The values of Poisson's ratio and maximum zone-centre phonon frequency without LO shift shown here for 12 crystals of space group I4mm come from PBE calculations carried out in VASP. The mean atomic mass is not a calculated result. It follows directly from the chemical formula.

| crystal | Poisson's ratio | mean atomic mass (u) | max. phonon at Γ, no LO shift (cm⁻¹) |
|---|---|---|---|
| FeCoNi | 0.35 | 57.8 | 257.44 |
| Ta2W2Mo | 0.32 | 165.1 | 242.25 |
| CeNi2SiGe | 0.31 | 71.6 | 336.76 |
| BaLaGaO4 | 0.30 | 58.6 | 551.56 |
| AlCoCu | 0.30 | 49.8 | 312.94 |
| SrZnSi3 | 0.29 | 47.5 | 332.22 |
| Al3NiRu | 0.27 | 48.1 | 411.47 |
| LaAl3Ni | 0.27 | 55.7 | 306.25 |
| YSc2In2N5 | 0.24 | 47.8 | 595.91 |
| ScAlGaN3 | 0.22 | 30.6 | 698.27 |
| HfTaNbC3 | 0.21 | 81.4 | 630.99 |
| WSiGe | 0.19 | 94.9 | 355.68 |

Of all the entries, FeCoNi comes out with the highest Poisson's ratio (0.35) and WSiGe with the lowest Poisson's ratio (0.19). The Poisson's ratio and the maximum zone-centre phonon frequency without LO shift run roughly against each other in this table, in that a higher Poisson's ratio usually comes with a lower maximum zone-centre phonon frequency without LO shift. This does not hold for CeNi2SiGe and LaAl3Ni. The Poisson's ratio of CeNi2SiGe is higher (0.31 against 0.27), but its maximum zone-centre phonon frequency without LO shift of 336.76 cm⁻¹ is higher than the 306.25 cm⁻¹ of LaAl3Ni. The same happens with YSc2In2N5 and WSiGe: YSc2In2N5 has the higher Poisson's ratio (0.24 vs 0.19), while its maximum zone-centre phonon frequency without LO shift (595.91 cm⁻¹) is higher than that of WSiGe (355.68 cm⁻¹).